The following table summarizes calculated maximum gap near the Fermi level and maximum atomic spin moment for 6 zirconium-doped crystals. The calculations employed HSE06 as implemented in the unnamed code. The crystal structures were relaxed beforehand with r2SCAN.

| crystal | crystal structure | defect | max. gap near the Fermi level (eV) | max. spin moment of an atom (μB) |
|---|---|---|---|---|
| ZnS | P6_3mc | Zr-doped, cell of 32 atoms | 2.58 | 1.03 |
| Ba3V2O8 | R-3m | Zr-doped, cell of 26 atoms | 3.17 | 0.44 |
| BiFeO3 | R3c | Zr-doped, cell of 40 atoms | 1.43 | 4.09 |
| YS2 | C2/m | Zr-doped, cell of 24 atoms | 1.81 | 0.54 |
| LaY3O6 | P3m1 | Zr-doped, cell of 40 atoms | 5.11 | 0.15 |
| YScTa2O8 | P2 | Zr-doped, cell of 48 atoms | 5.52 | 0.07 |

In general, the maximum gap near the Fermi level is smaller where the maximum atomic spin moment is larger, although the relation is not strict. One departure from the trend concerns Zr-doped ZnS and Zr-doped YS2: the maximum atomic spin moment of Zr-doped ZnS is larger (1.03 μB versus 0.54 μB), yet its maximum gap near the Fermi level (2.58 eV) is larger than that of Zr-doped YS2 (1.81 eV). Of all entries, Zr-doped YScTa2O8 shows the largest maximum gap near the Fermi level, 5.52 eV, whereas the maximum gap near the Fermi level of Zr-doped BiFeO3, 1.43 eV, is the smallest.